We calculated the maximum shift of a host atom and defect formation energy for 7 copper interstitials and collected the results in the table below. The method was PBEsol, and the program was the unnamed code.

<table>
<tr><th>crystal</th><th>crystal structure</th><th>defect</th><th>max. shift of a host atom (Å)</th><th>defect formation energy (eV)</th></tr>
<tr><td>ScPdSb</td><td>half-Heusler</td><td>Cu interstitial, cell of 25 atoms</td><td>0.04</td><td>1.2</td></tr>
<tr><td>Si12Ge3Sn</td><td>Cm</td><td>Cu interstitial, cell of 33 atoms</td><td>0.06</td><td>1.2</td></tr>
<tr><td>Al4AsP3</td><td>Amm2</td><td>Cu interstitial, cell of 33 atoms</td><td>0.07</td><td>1.6</td></tr>
<tr><td>Ga2AsP</td><td>Cm</td><td>Cu interstitial, −0.75% biaxial strain in the (11-20) plane, cell of 37 atoms</td><td>0.08</td><td>1.9</td></tr>
<tr><td>SiGe</td><td>Cm</td><td>Cu interstitial, cell of 31 atoms</td><td>0.13</td><td>1.5</td></tr>
<tr><td>Cd4SeS3</td><td>P3m1</td><td>Cu interstitial, cell of 33 atoms</td><td>0.16</td><td>1.8</td></tr>
<tr><td>Cr2F5</td><td>C2/c</td><td>Cu interstitial, cell of 29 atoms</td><td>0.24</td><td>3.1</td></tr>
</table>

As a rule, a higher defect formation energy went along with a larger maximum shift of a host atom in this table. The rule was a tendency, and it had exceptions. Not all crystals followed this. Compared with the Cu interstitial in SiGe, the Cu interstitial in Al4AsP3 had a higher defect formation energy, 1.6 eV against 1.5 eV, and still a smaller maximum shift of a host atom, 0.07 Å against 0.13 Å.